The table lists band gaps for 10 crystals that contain potassium, calculated with HSEsol in VASP 6.6.1. These calculations start from structures relaxed with PBEsol. Mean atomic mass follows directly from composition and needs no calculation.

```
crystal       structure  mean atomic mass (u)  band gap (eV)
KBi4IO6          P6/mmm                  91.5            3.1
K8Se3S            Pm-3m                  48.5            3.1
KGaSe2            I-42d                  66.7            2.6
K4NiPtH4         P4/mmm                  41.4            0.6
KAs4IO6          P6/mmm                  46.8            3.5
CsKSe3               Cm                  81.8            1.4
KHfPBr2           P-6m2                  81.7            1.0
KLi3Tl2I3Br3         Cm                  90.8            3.2
KCaBi            P4/nmm                  96.1            1.4
KLaRu2O6         P4/mmm                  47.6            0.0
```

Band gap ranges from 0.0 eV for KLaRu2O6 to 3.5 eV for KAs4IO6. Within these crystals, mean atomic mass says little about band gap. KAs4IO6 and KLaRu2O6 have nearly the same mean atomic mass (46.8 u, 47.6 u) but clearly different band gap (3.5 eV, 0.0 eV). For the 3 crystals that contain iodine, the mean band gap comes to 3.3 eV. The other crystals give 1.4 eV. Not all of these crystals are known to be makeable. Some are purely hypothetical, and these calculations cannot tell which can be made.